This table gives calculated volume per atom and formation energy for 12 crystals that contain silicon. The method is PBE, and the program is VASP.

```
crystal,volume per atom (Å³),formation energy (eV/atom)
SiSnS4 (Fmm2),29.85,-0.41
Si4Sn (R-3m),23.23,0.13
TiSiO4 (Cc),21.25,-2.90
CdW6SiSe6 (P-6),20.15,-0.02
Hf3WSi5Ge3 (P2),16.13,-0.35
Nd2Co3Si5 (Ibam),15.66,-0.72
ZrTi2MoSi8 (C222),14.62,-0.52
Ti3Co2SiP2 (Cmcm),13.06,-0.97
CoCu2SiO4 (I-42m),11.39,-1.23
Mn4Fe8Si3Ge (R3m),11.05,-0.28
SiGeSnN4 (Cm),10.75,-0.12
W2SiGeO8 (Pmmm),10.39,-1.83
```

The highest formation energy belongs to Si4Sn (0.13 eV/atom), the lowest formation energy to TiSiO4 (-2.90 eV/atom). Sorting by formation energy leaves the volume per atom without a recognisable pattern. A mean formation energy of -1.99 eV/atom holds for the 3 crystals that contain oxygen, against -0.36 eV/atom for the rest. Calculations of this kind do not show whether all of these crystals can be made. Some of them exist only on paper.